# Work function and density of states near the Fermi level of films that contain cobalt

For 19 films that contain cobalt, work function and density of states near the Fermi level were calculated with PBE, using GPAW 26.7.0. The results are tabulated below.

| crystal | crystal structure | film | work function (eV) | DOS within 0.2 eV of the Fermi level (states/eV per atom) |
|---|---|---|---|---|
| Al6Co(001) | C2/m | 19.0 Å | 4.01 | 0.5 |
| CoNiSiGe(001) | P2_1 | 9.2 Å | 4.45 | 0.5 |
| CoPtSi2(001) | P2_1 | 9.6 Å | 5.00 | 0.6 |
| FeCoB2(100) | Pmn2_1 | 6.0 Å | 5.00 | 0.6 |
| Al2Co(10-10) | P-3m1 | 9.5 Å | 4.19 | 0.7 |
| SrCoAgAs2(100) | P4/nmm | 4.4 Å | 3.21 | 0.7 |
| FeCoNi2B2(110) | Fmm2 | 5.4 Å | 4.57 | 0.9 |
| CoPtW2P2(100) | Pmn2_1 | 5.9 Å | 4.94 | 0.9 |
| CoPtSiGe(100) | P2_1 | 4.8 Å | 4.76 | 0.9 |
| GaCo2Sn(110) | P4/mmm | 6.4 Å | 4.54 | 0.9 |
| Fe3Co(010) | Cmmm | 6.0 Å | 4.83 | 0.9 |
| Al3Co2Ag2(010) | Cm | 5.7 Å | 4.11 | 0.9 |
| CoMo2S4(001) | C2/m | 5.4 Å | 5.08 | 1.0 |
| ZrCo6Ge6(10-11) | P6/mmm | 3.8 Å | 4.56 | 1.0 |
| MnCo2Au(110) | Pmm2 | 6.4 Å | 4.52 | 1.0 |
| Co2Ni2PdPt(001) | – | 13 Å, Pd at the surface | 4.71 | 1.3 |
| CoCu2(110) | fluorite | 3.9 Å | 4.43 | 1.3 |
| CoNi(111) | – | 8 Å, Ni at the surface | 4.89 | 1.4 |
| CoAu(110) | P4/mmm | 7.8 Å | 4.35 | 1.5 |

No clear link between density of states near the Fermi level and work function appears in these data. For the 3 crystals that contain aluminium, the mean work function comes to 4.10 eV. The other crystals give 4.62 eV. Work function is largest for CoMo2S4(001), at 5.08 eV, and smallest for SrCoAgAs2(100), at 3.21 eV.